I calculated the density, elastic constant C33, mean nearest-neighbour distance and longitudinal speed of sound of 14 crystals that contain tungsten with PET-OMat-S, using UPET 0.3.1, and collect the results in the table below.

| crystal | structure | density (g/cm³) | C33 (GPa) | mean nearest-neighbour distance (Å) | longitudinal speed of sound (km/s) |
|---|---|---|---|---|---|
| Nb5W2 | I4/mmm | 11.2 | 275 | 2.82 | 4.605 |
| PtWMo2 | P4/mmm | 15.1 | 309 | 2.79 | 5.038 |
| TiTaW5Mo | R3m | 15.9 | 352 | 2.74 | 4.772 |
| WGe2 | I4/mmm | 11.8 | 377 | 2.70 | 5.266 |
| Ru2W | P-3m1 | 14.3 | 468 | 2.62 | 5.046 |
| Hf2W3N5 | P-6m2 | 14.9 | 587 | 2.20 | 5.793 |
| Ta2W3CN4 | P-6m2 | 15.2 | 596 | 2.19 | 5.908 |
| Nb4WCN4 | R3m | 9.4 | 388 | 2.19 | 6.708 |
| Nb3VWC5 | R3m | 8.8 | 474 | 2.19 | 7.620 |
| WMoN2 | P6_3/mmc | 12.6 | 739 | 2.18 | 7.167 |
| Ti2CrWC4 | R-3m | 8.0 | 429 | 2.13 | 7.636 |
| WB | I4_1/amd | 15.4 | 534 | 2.11 | 6.063 |
| TiCrWN3 | P3m1 | 9.5 | 364 | 2.09 | 6.476 |
| NaLiHfWO6 | R3 | 6.8 | 214 | 2.02 | 5.591 |

On the whole, the mean nearest-neighbour distance falls as the longitudinal speed of sound rises: where the longitudinal speed of sound is higher, the mean nearest-neighbour distance is mostly smaller. The trend breaks down for Nb3VWC5 relative to NaLiHfWO6. Its longitudinal speed of sound is higher, at 7.620 km/s against 5.591 km/s, but its mean nearest-neighbour distance is larger, at 2.19 Å against 2.02 Å. I find the largest mean nearest-neighbour distance for Nb5W2 (2.82 Å) and the smallest mean nearest-neighbour distance for NaLiHfWO6 (2.02 Å).

The present results do not establish that every crystal considered here can be synthesized. Some of them are known only from calculations.